Below are 18 point defects in crystals that contain lead. For each one, the table shows the change in volume per atom and distance to the site's neighbours that come out of our CHGNet 0.3.0 calculations in the chgnet package.

```
crystal	crystal structure	defect	change in volume (%)	mean distance to neighbours (Å)
ZrTiPb2O6	P4mm	16.7% Cl	36.03	2.506
HfTiPb2O6	Pmm2	8.33% Cl	12.09	2.751
K2Si2Pb2O7	P-3	P-doped, cell of 26 atoms	6.02	2.395
CaMo2PbO8	I-4	6.25% Cl	5.79	2.482
ScNbPb2O6	Amm2	16.7% N	2.23	2.223
K2Pb2SbP	P3m1	Ge-doped, cell of 24 atoms	1.06	2.882
NbAlPb2O6	Pmm2	8.33% N	0.89	2.074
SnPb4Te5	R-3m	In-doped, cell of 30 atoms	0.25	3.331
PdPb2	I4/mcm	12.5% Pt	0.09	2.989
CdPb4Te5	I4/m	Sb-doped, cell of 40 atoms	-0.01	3.100
SrHf2PbO6	I-42m	Sc-doped, cell of 40 atoms	-0.05	2.118
TaPbSe2	P-6m2	25% W	-0.43	2.579
Pb2SO5	C2/m	25% In	-0.46	2.565
Cs2CdPbCl6	P4/mmm	S-doped, cell of 40 atoms	-0.52	2.597
Sn2Pb3Se4S	Cm	16.7% In	-1.04	2.909
Co3Pb2S2	R-3m	12.5% Al	-2.36	2.735
PbS	rock salt	Mo-doped, cell of 32 atoms	-2.78	2.541
Si5GePb2	Cmm2	25% Al	-4.03	2.501
```

Of all these crystals, Si5GePb2 with 25% Al shows the smallest change in volume per atom at −4.03 %, while ZrTiPb2O6 with 16.7% Cl reaches 36.03 %, the largest change in volume per atom here. Sorting by distance to the site's neighbours doesn't sort the crystals by change in volume per atom in any clear way. We get a mean change in volume per atom of 7.82 % for the 8 crystals that contain oxygen and −0.98 % for all the others.